Calculated change in volume per atom, distance to the site's neighbours and density of states near the Fermi level for point defects in crystals that contain barium

Below are 6 point defects in crystals that contain barium. For each, the change in volume per atom, distance to the site's neighbours and density of states near the Fermi level are given. The values come from HISS calculations in the unnamed code.

```json
[
  {"crystal": "BaZnPdSb2", "crystal structure": "P4/nmm", "defect": "Bi-doped, cell of 30 atoms", "change in volume (%)": 0.7, "mean distance to neighbours (Å)": 2.839, "DOS within 0.4 eV of the Fermi level (states/eV per atom)": 0.198},
  {"crystal": "Ba2MgGa7", "crystal structure": "P-4m2", "defect": "Sn-doped, cell of 40 atoms", "change in volume (%)": 0.5, "mean distance to neighbours (Å)": 2.765, "DOS within 0.4 eV of the Fermi level (states/eV per atom)": 0.212},
  {"crystal": "Ba2Nb5O9", "crystal structure": "P4/mmm", "defect": "Ta-doped, cell of 32 atoms", "change in volume (%)": 0.0, "mean distance to neighbours (Å)": 2.080, "DOS within 0.4 eV of the Fermi level (states/eV per atom)": 0.108},
  {"crystal": "Ba3Al3Ga2", "crystal structure": "P6_3/mmc", "defect": "Cu-doped, cell of 32 atoms", "change in volume (%)": -0.2, "mean distance to neighbours (Å)": 2.502, "DOS within 0.4 eV of the Fermi level (states/eV per atom)": 0.327},
  {"crystal": "BaMgAgGe2", "crystal structure": "I-4m2", "defect": "Si-doped, cell of 25 atoms", "change in volume (%)": -0.5, "mean distance to neighbours (Å)": 2.668, "DOS within 0.4 eV of the Fermi level (states/eV per atom)": 0.231},
  {"crystal": "BaSi2", "crystal structure": "CdI2 type", "defect": "16.7% Sc", "change in volume (%)": -5.5, "mean distance to neighbours (Å)": 3.040, "DOS within 0.4 eV of the Fermi level (states/eV per atom)": 0.184}
]
```

The density of states near the Fermi level is highest for Cu-doped Ba3Al3Ga2, 0.327 states/eV per atom, and lowest for Ta-doped Ba2Nb5O9, 0.108 states/eV per atom. The distance to the site's neighbours does not predict the density of states near the Fermi level here. No clear tendency is visible.